Here we look at 7 films that contain cobalt. Their mean nearest-neighbour distance and surface energy were calculated in the chgnet package with CHGNet 0.3.0, and the table below shows the results.

| crystal | crystal structure | film | mean nearest-neighbour distance (Å) | surface energy (J/m²) |
|---|---|---|---|---|
| CoS2(001) | Pa-3 | 5.4 Å | 2.1782 | 0.470 |
| Co2SiGe(100) | P2_1 | 13.6 Å | 2.3208 | 0.744 |
| Sc3CoC4(100) | Immm | 8.5 Å | 1.8445 | 1.217 |
| MnCoSi(100) | Pnma | 11.4 Å | 2.3026 | 1.283 |
| AlCo(11-20) | WC type | 8.1 Å | 2.3443 | 1.572 |
| FeCo3(110) | P4/mmm | 3.5 Å | 2.3779 | 1.603 |
| CoRh(11-20) | R-3m | 7.9 Å | 2.4859 | 1.719 |

- The surface energy is highest for CoRh(11-20), at 1.719 J/m², and lowest for CoS2(001), at 0.470 J/m².
- There is a general tendency in the table for the surface energy to increase as the mean nearest-neighbour distance increases.
- Not every pair follows the trend. Compare CoS2(001) and Sc3CoC4(100): the mean nearest-neighbour distance is 2.1782 Å for CoS2(001) and 1.8445 Å for Sc3CoC4(100), while the surface energy is 0.470 J/m² and 1.217 J/m², so here the surface energy is lower for the crystal whose mean nearest-neighbour distance is larger.
- In mean nearest-neighbour distance, Co2SiGe(100) and AlCo(11-20) hardly differ (2.3208 Å against 2.3443 Å). In surface energy, however, they do: 0.744 J/m² for Co2SiGe(100), 1.572 J/m² for AlCo(11-20).